This table gives calculated maximum gap near the Fermi level, distance to the site's neighbours and change in volume per atom for 6 point defects in crystals that contain oxygen. The calculations used PBEsol and were run in ABINIT 10.8.3.

```
crystal   crystal structure                                          defect  max. gap near the Fermi level (eV)  mean distance to neighbours (Å)  change in volume (%)
SiGeN2O                  Cm                                           25% S                                1.83                           2.2907                 16.65
HfO2               P4_2/nmc                                          25% Sc                                3.68                           2.1968                 -2.01
Cu2O                  Pn-3m                      Cl-doped, cell of 24 atoms                                0.52                           2.1704                  7.17
ScZnInO4                R3m                                          25% Li                                2.18                           2.0818                 -0.22
HfGeO4                 Cmmm  25% F, −0.8% biaxial strain in the (010) plane                                2.06                           2.0774                 -0.04
ZnPbO2               P4/nmm   25% Al, +2% biaxial strain in the (001) plane                                0.21                           1.8963                  1.27
```

Across the table, the change in volume per atom is usually smaller where the maximum gap near the Fermi level is larger. The tendency does not hold for SiGeN2O with 25% S and ZnPbO2 with 25% Al: SiGeN2O with 25% S has the larger maximum gap near the Fermi level of the two, 1.83 eV against 0.21 eV, but its change in volume per atom, 16.65 %, is larger than that of ZnPbO2 with 25% Al, 1.27 %. Of the crystals listed, HfO2 with 25% Sc has the largest maximum gap near the Fermi level, at 3.68 eV, and ZnPbO2 with 25% Al has the smallest, at 0.21 eV.